## Calculated longitudinal speed of sound, Grüneisen parameter, Poisson's ratio and density of crystals of space group P-4m2 that contain antimony

The table lists the longitudinal speed of sound, Grüneisen parameter, Poisson's ratio and density of 12 crystals of space group P-4m2 that contain antimony, calculated with PET-OMAD-S in UPET.

```
crystal,longitudinal speed of sound (km/s),Grüneisen parameter at 300 K,Poisson's ratio,density (g/cm³)
LuYPt2Sb2,4.000,1.407,0.28,10.9
Nb2FeRuSb2,5.419,1.881,0.32,9.0
LuYNi2Sb2,4.520,1.833,0.27,8.6
Mg2AgAuSb2,3.504,2.028,0.37,7.3
Sc2NiPdSb2,4.992,1.579,0.28,7.0
Mg2AgPdSb2,3.972,1.782,0.33,6.5
Mg2NiAgSb2,4.348,1.776,0.29,6.3
InBSb2,4.015,0.691,0.31,6.1
Mg2Cu2SnSb,4.509,1.808,0.27,5.9
GaBSb2,4.504,0.703,0.27,5.9
Ga3InSb4,3.712,0.658,0.28,5.6
AlIn3Sb4,3.640,0.475,0.29,5.4
```

Where the density is higher, the Grüneisen parameter is usually larger too. One case against the trend: for LuYPt2Sb2 the density is 10.9 g/cm³ and the Grüneisen parameter is 1.407, for Mg2Cu2SnSb the density is 5.9 g/cm³ and the Grüneisen parameter is 1.808. The higher density here comes with the smaller Grüneisen parameter.